We calculated the densities of states near the Fermi level of 10 crystals of space group P6_3/mmc with LDA, using GPAW 26.7.0. The table shows the results. The calculations used crystal structures that had been relaxed beforehand with r2SCAN. The mean atomic mass in the table is not a calculated result but follows directly from the formula.

| crystal | mean atomic mass (u) | DOS within 0.2 eV of the Fermi level (states/eV per atom) |
|---|---|---|
| InCu2 | 81 | 0.2 |
| InAg2 | 110 | 0.3 |
| InAu2 | 170 | 0.3 |
| Pt2Ge | 154 | 0.5 |
| Ni2Ge | 63 | 0.6 |
| Ti2CdC | 55 | 0.6 |
| Ba3NaN | 90 | 0.8 |
| Ta3Al | 142 | 1.4 |
| Ba3Ca | 113 | 1.8 |
| InCo2 | 78 | 2.0 |

For these crystals, knowing the mean atomic mass says little about the density of states near the Fermi level. The density of states near the Fermi level ranges from 0.2 states/eV per atom for InCu2 to 2.0 states/eV per atom for InCo2.